For 6 films that contain rubidium, the electron affinity and band gap given in the table were obtained from PBE calculations performed with GPAW 26.7.0.

\begin{tabular}{lrrrr}
\hline
crystal & crystal structure & film & electron affinity (eV) & band gap (eV) \\
\hline
Cs3RbK2Au6Se6(010) & – & 11 Å, K at the surface & 2.592 & 1.508 \\
CsRbSnBr6(110) & F-43m & 11.8 Å & 5.082 & 1.519 \\
Rb2KCrF6(110) & Fm-3m & 9.5 Å & 2.178 & 1.958 \\
RbClO3(11-20) & R3m & 9.1 Å & 1.152 & 5.121 \\
Rb3B3H8F4(001) & – & 10 Å, F at the surface & 1.050 & 5.250 \\
RbAlF4(100) & P4/mbm & 10.4 Å & 1.415 & 5.965 \\
\hline
\end{tabular}

Across the table, the electron affinity generally runs opposite to the band gap: where the band gap is larger, the electron affinity is usually smaller. Not all pairs follow the trend. For CsRbSnBr6(110), the band gap is larger than for Cs3RbK2Au6Se6(010) (1.519 eV against 1.508 eV), while the electron affinity of CsRbSnBr6(110) (5.082 eV) is larger than that of Cs3RbK2Au6Se6(010) (2.592 eV). Cs3RbK2Au6Se6(010) and CsRbSnBr6(110) are almost equal in band gap, at 1.508 eV and 1.519 eV, but their electron affinities of 2.592 eV and 5.082 eV are clearly distinct.